# Crystals of space group Pc that contain sulfur, lattice parameter b, effective electron mass, formation energy and lattice parameter a

The table holds 7 crystals of space group Pc that contain sulfur with their lattice parameter b, effective electron mass, formation energy and lattice parameter a, all calculated with PBEsol using GPAW.

```
crystal       b (Å)  electron mass (mₑ)  formation energy (eV/atom)  a (Å)
Li2ZnSnS4     6.701               0.365                      −0.916  6.361
Li2MnSnS4     6.788               0.950                      −0.820  6.404
Li2MgSnS4     6.860               0.410                      −1.066  6.419
Li2MgSnSe2S2  7.041               0.331                      −0.993  6.564
Li2MgSnSe3S   7.151               0.313                      −0.955  6.646
Ga2Cu2SeS3    7.608               0.094                      −0.572  6.551
GeSeS         8.042               0.631                      −0.284  6.160
```

- The effective electron mass of Li2MnSnS4, 0.950 mₑ, is the largest effective electron mass here, while that of Ga2Cu2SeS3, 0.094 mₑ, is the smallest effective electron mass.
- As a rough rule, a larger effective electron mass comes with a smaller lattice parameter a in these crystals.
- Li2MnSnS4 and Li2ZnSnS4 do not fit the trend: effective electron mass 0.950 mₑ against 0.365 mₑ, yet lattice parameter a 6.404 Å against 6.361 Å, so the lattice parameter a of Li2MnSnS4 is larger.
- I split the table: the 4 crystals that contain selenium average 0.342 mₑ in effective electron mass, the remaining ones 0.575 mₑ.